We calculated the basal-plane product of resistivity and mean free path and Drude plasma energy of 11 crystals of space group P-3m1 with PBEsol as implemented in VASP, and the values are collected in the table.

```
crystal   basal-plane product of resistivity and mean free path (×10⁻¹⁶ Ω m²)  Drude plasma energy (eV)
In3Ag2                                                                  11.07                      7.53
AlNi                                                                     8.64                      5.15
CuAuGe2                                                                  8.00                      7.73
CoOs                                                                     7.30                      6.16
Al3Pd2                                                                  12.43                      5.87
CuPdSn2                                                                  9.37                      7.30
IrRu                                                                     4.90                      7.96
Ti2TaC2N                                                                 8.25                      6.31
Sc2Al3Ni                                                                36.63                      3.56
YAl2Ge2                                                                 12.67                      4.75
PdPtSn2                                                                  8.01                      7.15
```

The highest Drude plasma energy in the set belonged to IrRu, at 7.96 eV, while Sc2Al3Ni had the lowest Drude plasma energy, at 3.56 eV. On the whole, the Drude plasma energy and the basal-plane product of resistivity and mean free path moved in opposite directions: crystals whose Drude plasma energy was higher mostly had a smaller basal-plane product of resistivity and mean free path. An exception was In3Ag2, whose Drude plasma energy of 7.53 eV exceeded the 6.16 eV of CoOs, while its basal-plane product of resistivity and mean free path of 11.07 ×10⁻¹⁶ Ω m² was larger than the 7.30 ×10⁻¹⁶ Ω m² of CoOs. A mean Drude plasma energy of 4.83 eV was found for the 4 crystals that contain aluminium, against 7.16 eV for the others.